The table below lists the density of states near the Fermi level, formation energy, net spin moment per atom and degree of spin polarisation near the Fermi level of 12 crystals that contain manganese, all calculated with PBE in VASP.

```
crystal     structure  DOS within 0.2 eV of the Fermi level (states/eV per atom)  formation energy (eV/atom)  net moment per atom (μB)  degree of spin polarisation (%)
MnNi4          I4/mmm                                                       1.41                      0.0120                       1.1                               55
Mn2CdFe4Sn       R-3m                                                       1.28                      0.2928                       1.8                               41
Zr3Mn3Sn2       P-6m2                                                       0.95                     -0.0278                       1.2                               11
MnFe2Au          Pmm2                                                       0.88                      0.1106                       2.2                               47
MnCo        CsCl type                                                       0.87                     -0.0353                       2.0                               83
MnWF6             R-3                                                       0.82                     -2.3520                       0.4                              100
MnPd             R-3m                                                       0.72                     -0.0327                       2.1                               55
NbMnSb2         P-3m1                                                       0.62                     -0.0574                       0.9                               31
Mn2HgIr4Ge       R-3m                                                       0.60                      0.0148                       1.0                               87
Sc2MnBiO6          R3                                                       0.40                     -2.3910                       0.4                              100
La2MnFeO6       Fm-3m                                                       0.26                     -2.5151                       0.7                               99
MnBiO3            R3m                                                       0.13                     -1.4225                       0.8                              100
```

The highest formation energy in the table belongs to Mn2CdFe4Sn (0.2928 eV/atom), and the lowest to La2MnFeO6 (-2.5151 eV/atom). The net spin moments per atom and formation energies broadly follow each other: where the net spin moment per atom is larger, the formation energy is mostly higher too. A case that does not fit is the comparison of MnCo (net spin moment per atom 2.0 μB, formation energy -0.0353 eV/atom) with Mn2HgIr4Ge (net spin moment per atom 1.0 μB, formation energy 0.0148 eV/atom), where the larger net spin moment per atom is accompanied by a lower formation energy. A mean formation energy of -2.1095 eV/atom is found for the 3 crystals that contain oxygen, against -0.2306 eV/atom for all other entries.